This table holds calculated density of states near the Fermi level and maximum atomic spin moment for 9 crystals of three elements. The method was PBE, and the program VASP. The crystal structures had been relaxed beforehand with a different method, PBEsol. The column for mean atomic mass is obtained from the formula of each crystal and not from the calculations.

```
crystal            DOS within 0.2 eV of the Fermi level (states/eV per atom)  max. spin moment of an atom (μB)  mean atomic mass (u)
ZrVN2 (P4/mmm)                                                         0.718                               1.0                 42.55
Co2Ni3Cu3 (P-4m2)                                                      1.190                               1.6                 60.57
CoNi2Cu2 (I4/mmm)                                                      1.307                               1.6                 60.68
TiFeO3 (R-3)                                                           0.396                               3.6                 30.34
TaCrO4 (Cmmm)                                                          0.095                               2.8                 49.49
Ni2Cu2Rh (I4/mmm)                                                      1.400                               0.5                 69.48
CoCuPt (P3m1)                                                          0.929                               1.7                105.85
MnFeGe2 (P2_1)                                                         0.696                               2.0                 64.01
AlCoCu (P3m1)                                                          0.835                               1.0                 49.82
```

Among these crystals the maximum atomic spin moment is largest for TiFeO3 (3.6 μB) and smallest for Ni2Cu2Rh (0.5 μB). In general, the density of states near the Fermi level is lower where the maximum atomic spin moment is larger.

Compared with ZrVN2, Co2Ni3Cu3 has a larger maximum atomic spin moment, 1.6 μB against 1.0 μB. Its density of states near the Fermi level, however, is higher: 1.190 states/eV per atom against 0.718 states/eV per atom. Likewise, CoNi2Cu2 has the larger maximum atomic spin moment when compared with AlCoCu, with 1.6 μB against 1.0 μB. Its density of states near the Fermi level is nevertheless higher: 1.307 states/eV per atom for CoNi2Cu2 and 0.835 states/eV per atom for AlCoCu. The 5 crystals that contain copper have a mean maximum atomic spin moment of 1.3 μB. The others have a mean of 2.4 μB.